Table of density, formation energy and minimum direct gap: crystals that contain aluminium

This table covers 13 crystals that contain aluminium. Their density, formation energy and minimum direct gap come from PBEsol+D3 calculations run in GPAW 26.7.0.

| crystal | density (g/cm³) | formation energy (eV/atom) | minimum direct gap (eV) |
|---|---|---|---|
| MgAlGaSe4 (I-4) | 4.282 | −0.8699 | 2.2 |
| Al6AsP5 (P3m1) | 2.626 | −0.5432 | 2.0 |
| AlIn2AsP2 (Imm2) | 4.543 | −0.3154 | 1.1 |
| AlSb (zinc blende) | 4.303 | −0.1104 | 1.6 |
| Al2CdS4 (spinel) | 3.717 | −1.1158 | 2.5 |
| AlGaInN3 (P3m1) | 5.670 | −0.6391 | 0.7 |
| AlO (I4/mmm) | 2.785 | −2.3557 | 3.2 |
| AlGa2As2P (Imm2) | 4.408 | −0.3807 | 1.3 |
| AlGaSbAs (R3m) | 4.805 | −0.2259 | 0.5 |
| Al3GaH12 (R-3m) | 1.464 | 0.0482 | 3.1 |
| Al2SeS (P-3m1) | 3.046 | −0.7826 | 2.2 |
| Al3Sb2As (P3m1) | 4.155 | −0.1809 | 0.5 |
| AlInAs2 (P-4m2) | 4.863 | −0.3043 | 0.8 |

A mean minimum direct gap of 1.0 eV holds for the 6 crystals that contain arsenic. The remaining ones average 2.2 eV. In most pairs, the crystal with the larger minimum direct gap has the lower density. The tendency fails for AlIn2AsP2 and Al3Sb2As. Although AlIn2AsP2 has the larger minimum direct gap, 1.1 eV against 0.5 eV, its density of 4.543 g/cm³ is higher than the 4.155 g/cm³ of Al3Sb2As. Al2CdS4 and Al6AsP5 form a further exception. The minimum direct gap of Al2CdS4, 2.5 eV, is larger than the 2.0 eV of Al6AsP5, but its density, 3.717 g/cm³, is higher than the 2.626 g/cm³ of Al6AsP5.